Table of volume per atom and shear modulus for crystals of space group I4mm

For 17 crystals of space group I4mm, the table gives volume per atom and shear modulus as calculated with PBE in the unnamed code.

```
crystal       volume per atom (Å³)  shear modulus (GPa)
Li3AgBrCl3                   20.44                 10.1
Na4MgTe2BrCl                 27.64                 10.6
Ga4Bi3Sb                     27.18                 11.5
BaCa3Cl4F4                   19.56                 14.6
Sr4Sn2BiSbP4                 29.54                 22.0
ZrTiPb2O6                    14.57                 23.0
Ca4BiSbO                     26.54                 29.4
HfPtBi                       22.79                 30.4
AlCuAg                       14.79                 31.2
Ca4BiPO                      24.77                 34.1
LaAl3Pd                      20.65                 41.7
YTaGa6                       17.94                 53.4
CuAg2Mo2                     15.59                 54.2
NbAlPb2O6                    12.38                 86.8
ZrHfCrN3                     11.24                139.0
MoSiGe                       14.46                149.6
WSiGe                        14.54                154.9
```

As a rule, where the volume per atom is larger, the shear modulus is lower. Exceptions exist. For LaAl3Pd, the volume per atom is 20.65 Å³ and the shear modulus 41.7 GPa, for ZrTiPb2O6 they are 14.57 Å³ and 23.0 GPa, so the volume per atom of LaAl3Pd is larger while its shear modulus is higher. At 154.9 GPa, the shear modulus of WSiGe is the highest in the table. At 10.1 GPa, that of Li3AgBrCl3 is the lowest.